Computed change in volume per atom, distance to the site's neighbours and maximum gap near the Fermi level for point defects in crystals that contain lanthanum

The following table summarizes the change in volume per atom, distance to the site's neighbours and maximum gap near the Fermi level calculated for 16 point defects in crystals that contain lanthanum, where every calculation used PBEsol in Quantum ESPRESSO.

| crystal | crystal structure | defect | change in volume (%) | mean distance to neighbours (Å) | max. gap near the Fermi level (eV) |
|---|---|---|---|---|---|
| LaBN2 | P-1 | C-doped, cell of 24 atoms | 0.798 | 1.512 | 1.127 |
| LaVO4 | I4_1/amd | 12.5% N | 1.550 | 1.767 | 1.774 |
| LaB2ClO4 | P-1 | Co-doped, cell of 32 atoms | 3.063 | 1.808 | 1.982 |
| La2AlFeO6 | C2/m | 16.7% N | -1.716 | 1.882 | 0.374 |
| LaAlO3 | Cmcm | Mg-doped, cell of 30 atoms | 0.361 | 1.940 | 4.237 |
| KLaTi2O6 | P4/mmm | 16.7% N | 2.168 | 1.946 | 1.063 |
| La2ScAlO6 | R-3 | Zn-doped, cell of 40 atoms | 1.278 | 2.014 | 4.023 |
| LaYO3 | P3m1 | 16.7% Zr | -0.295 | 2.050 | 3.219 |
| KLaO2 | R-3m | Y-doped, cell of 28 atoms | -1.958 | 2.319 | 3.749 |
| LaAuO2 | P6_3/mmc | 25% Cd | -3.381 | 2.353 | 1.660 |
| LaRhO3 | Pnma | 25% Sr | -0.643 | 2.575 | 0.493 |
| La3ScO6 | Amm2 | 16.7% F | 2.659 | 2.703 | 3.091 |
| LaCrO3 | R-3c | Ba-doped, cell of 40 atoms | 0.163 | 2.746 | 1.252 |
| La2O3 | P-3m1 | 5.56% Si | 4.693 | 2.940 | 1.021 |
| CaLa2S4 | I-42d | Na-doped, cell of 28 atoms | -0.028 | 3.021 | 1.988 |
| LaTeCl | Pnma | 25% Br | -1.593 | 3.520 | 0.831 |

The distance to the site's neighbours is largest for LaTeCl with 25% Br (3.520 Å) and smallest for C-doped LaBN2 (1.512 Å). The distance to the site's neighbours does not follow the change in volume per atom in any evident way across this set.